Using SIESTA 5.4.2 with LDA, we calculated the volume per atom and lattice parameter b for 11 crystals of space group Pm that contain nitrogen. The table shows what came out.

| crystal | volume per atom (Å³) | b (Å) |
|---|---|---|
| GaInN2 | 13.1 | 3.33 |
| ZnAl2SnN4 | 11.7 | 3.22 |
| BaSr3Br2N2 | 24.1 | 3.88 |
| Si3Ge3N8 | 11.3 | 2.99 |
| Sc2ZnSnN4 | 13.5 | 3.45 |
| Si3Ge2SnN8 | 11.8 | 3.03 |
| ZrSi2GeSn2N8 | 13.6 | 3.17 |
| SiGe5N8 | 12.0 | 3.05 |
| AlGaIn2N4 | 12.8 | 3.30 |
| ScZnAlSnN4 | 12.6 | 3.31 |
| GaInAsN | 18.6 | 3.66 |

Crystals with a larger lattice parameter b mostly have a larger volume per atom as well. The tendency does not hold everywhere. Compare ScZnAlSnN4 and ZrSi2GeSn2N8: the lattice parameter b is 3.31 Å for ScZnAlSnN4 and 3.17 Å for ZrSi2GeSn2N8, while the volume per atom is 12.6 Å³ for ScZnAlSnN4 and 13.6 Å³ for ZrSi2GeSn2N8, so the volume per atom of ScZnAlSnN4 is smaller. Likewise, ZnAl2SnN4 has a larger lattice parameter b than SiGe5N8 (3.22 Å and 3.05 Å, respectively), while its volume per atom is smaller (11.7 Å³ against 12.0 Å³). The lattice parameter b spans from 2.99 Å for Si3Ge3N8 to 3.88 Å for BaSr3Br2N2. Among the crystals that contain germanium, 4 in all, the mean lattice parameter b is 3.06 Å, while the remaining crystals average 3.45 Å.